## Formation energy, volume per atom and maximum atomic spin moment of crystals of space group P6/mmm: calculated values

This table holds calculated formation energy, volume per atom and maximum atomic spin moment for 9 crystals of space group P6/mmm. The calculations used PBE and were run in VASP. The mean atomic mass column is derived from the formulas, not from the calculations.

```
crystal	formation energy (eV/atom)	volume per atom (Å³)	max. spin moment of an atom (μB)	mean atomic mass (u)
FeCoSn2	-0.06	17.6	2.0	88.0
LuZn6Ni6	-0.28	13.5	0.0	70.7
YGa2Co3	-0.37	14.9	0.8	67.5
YGa2Ni3	-0.55	15.0	0.0	67.4
YCr6Ge6	-0.19	14.4	0.0	64.4
YCr3Ga2	0.01	16.9	2.5	64.1
MgMn6Ge6	-0.15	14.3	2.1	60.7
LaYNi8B2	-0.47	12.7	0.0	59.9
ScNi5	-0.29	12.9	0.4	56.4
```

Crystals with a larger maximum atomic spin moment mostly have a higher formation energy as well. An exception to this is YGa2Co3. Its maximum atomic spin moment (0.8 μB) is larger than that of YCr6Ge6 (0.0 μB), yet its formation energy (-0.37 eV/atom) is lower than the -0.19 eV/atom of YCr6Ge6. For the crystals that contain nickel, 4 in all, the mean maximum atomic spin moment comes to 0.1 μB, against 1.5 μB for the remaining ones.